Computed distance to the site's neighbours, change in volume per atom and substitution energy of point defects in crystals that contain nitrogen

Calculated values of the distance to the site's neighbours, change in volume per atom and substitution energy are reported for 6 point defects in crystals that contain nitrogen. All calculations were performed with VASP at the r2SCAN level.

| crystal | crystal structure | defect | mean distance to neighbours (Å) | change in volume (%) | substitution energy (eV) |
|---|---|---|---|---|---|
| AlGa5As2N4 | P3m1 | Se-doped, cell of 36 atoms | 2.5016 | 4.74 | 0.45 |
| InN | wurtzite | As-doped, cell of 36 atoms | 2.4998 | 3.50 | 1.03 |
| Sr2ZnN2 | I4/mmm | Y-doped, cell of 25 atoms | 2.4864 | -2.60 | -1.10 |
| HfN | rock salt | P-doped, cell of 32 atoms | 2.4094 | 3.41 | 3.73 |
| WMoN2 | P6_3/mmc | Cl-doped, cell of 32 atoms | 2.3654 | 3.18 | 5.10 |
| Sc5InN6 | P2/m | Mg-doped, cell of 24 atoms | 2.2889 | -0.59 | 3.50 |

- The upper end of the substitution energy range is occupied by Cl-doped WMoN2 (5.10 eV) and the lower end by Y-doped Sr2ZnN2 (-1.10 eV).
- As a general tendency, crystals whose substitution energy is higher have a smaller distance to the site's neighbours.
- One counterexample is found in Se-doped AlGa5As2N4, whose substitution energy is higher than that of Y-doped Sr2ZnN2 (0.45 eV against -1.10 eV) while its distance to the site's neighbours is larger (2.5016 Å against 2.4864 Å).